### Calculated surface energy and mean nearest-neighbour distance of films that contain antimony

The table below lists the surface energy and mean nearest-neighbour distance of 18 films that contain antimony, calculated with PET-MAD-S 1.6 in UPET.

```
crystal             crystal structure    film  surface energy (J/m²)  mean nearest-neighbour distance (Å)
Ga5Sb2As2P(100)                  Imm2   8.3 Å                   0.61                                2.446
In3Sb2As(010)                    Imm2   6.8 Å                   0.50                                2.712
SrHfBiSb(11-20)                   R3m   4.3 Å                   0.59                                2.938
InSb(110)                 zinc blende  11.7 Å                   0.47                                2.815
MgZrSb2(11-20)                   R-3m   8.1 Å                   0.80                                2.854
Ga3Sb2As(100)                    Imm2   4.2 Å                   0.48                                2.489
ThSb2(100)                     P4/nmm  10.9 Å                   1.15                                3.122
PtSb(11-20)                 NiAs type   6.3 Å                   0.82                                2.672
Li9Bi2Sb(001)                    Immm  14.0 Å                   0.59                                2.769
Al2Ga2InSb5(11-20)                R3m   4.4 Å                   0.48                                2.634
Hf3Sb2S3(10-10)                 P-62m  18.7 Å                   1.26                                2.571
Li9BiSb2(001)                    Immm  20.8 Å                   0.59                                2.787
Al2SbAs(100)                    P-4m2  14.8 Å                   0.71                                2.532
NaSbO3(10-11)                     R-3   4.5 Å                   0.99                                1.982
Ti4InSbC2(11-20)                P-6m2   4.8 Å                   2.12                                2.251
YPtSb(110)               half-Heusler   6.9 Å                   1.19                                2.768
Al3Ga2Sb5(100)                     C2   4.8 Å                   0.97                                2.747
AlIn4Sb3N2(11-20)                 R3m   4.1 Å                   0.19                                2.317
```

Among these crystals, the highest surface energy belongs to Ti4InSbC2(11-20), at 2.12 J/m², and the lowest to AlIn4Sb3N2(11-20), at 0.19 J/m². The mean nearest-neighbour distance and the surface energy show no clear relation in this table.